The minimum direct gaps below are computed values. We got them with r2SCAN+rVV10 in VASP 6.6.1, for 17 crystals that contain selenium. Structures first, then these numbers. The structures were relaxed with PBEsol. One column doesn't come from the calculations: the mean atomic mass. You get that from the formula.

```
crystal,structure,mean atomic mass (u),minimum direct gap (eV)
Pb5Te4Se,R-3m,163,0.9
Hg2TeSe,P2,152,0.7
Hg4TeSe2S,Cm,140,0.4
Pb4Se3S,P4/mmm,137,0.4
Pb3Se2S,I4/mmm,135,0.5
Cd4Te3Se,Pmm2,114,1.0
Cd2TeSe,P-4m2,108,0.9
ZnHgSeS,R3m,94,0.2
GaInSe2,Pmn2_1,86,1.5
Cu2HgSiSe4,I-4,84,0.5
ZrPbSeO2,P4/mmm,82,1.4
KInSe2,I-42d,78,1.8
Ge4TeSe2S,Cm,76,0.4
GaCuSe2,I-42d,73,0.6
ScInSeS2,P2/m,61,0.5
Mg4TeSe2S,Pm,52,2.5
ScAlSeS2,P2/m,43,0.2
```

Compare the mean atomic mass with the minimum direct gap. There's no clear pattern in this table.